Crystals of four elements and their calculated formation energy, mean nearest-neighbour distance and net spin moment per atom

The table lists the formation energy, mean nearest-neighbour distance and net spin moment per atom of 11 crystals of four elements, calculated with rev-vdW-DF2 in VASP 6.6.1.

<table>
<tr><th>crystal</th><th>formation energy (eV/atom)</th><th>mean nearest-neighbour distance (Å)</th><th>net moment per atom (μB)</th></tr>
<tr><td>MgFeSn2H6 (Amm2)</td><td>0.282</td><td>1.693</td><td>0.14</td></tr>
<tr><td>AgMoP2Se6 (C2)</td><td>-0.097</td><td>2.337</td><td>0.30</td></tr>
<tr><td>CrAgP2Se6 (C2)</td><td>-0.201</td><td>2.327</td><td>0.30</td></tr>
<tr><td>VAgP2Se6 (C2)</td><td>-0.230</td><td>2.327</td><td>0.20</td></tr>
<tr><td>ReMoTeSe3 (P3m1)</td><td>-0.260</td><td>2.567</td><td>0.00</td></tr>
<tr><td>MnGeSeS (Pm)</td><td>-0.319</td><td>2.570</td><td>1.21</td></tr>
<tr><td>MnBeAsCl (Cm)</td><td>-0.395</td><td>2.193</td><td>0.00</td></tr>
<tr><td>ZrReSnSe6 (P3m1)</td><td>-0.520</td><td>2.653</td><td>0.09</td></tr>
<tr><td>Cr2TeBr2O (Pmm2)</td><td>-0.701</td><td>2.318</td><td>1.06</td></tr>
<tr><td>ZrVSe2S2 (P-3m1)</td><td>-1.175</td><td>2.534</td><td>0.16</td></tr>
<tr><td>CrAlCl2O2 (Pmm2)</td><td>-2.144</td><td>2.062</td><td>0.50</td></tr>
</table>

Within this set, the net spin moment per atom shows no consistent dependence on the formation energy. The 3 crystals that contain chromium have a mean formation energy of -1.015 eV/atom, compared with -0.339 eV/atom for the rest.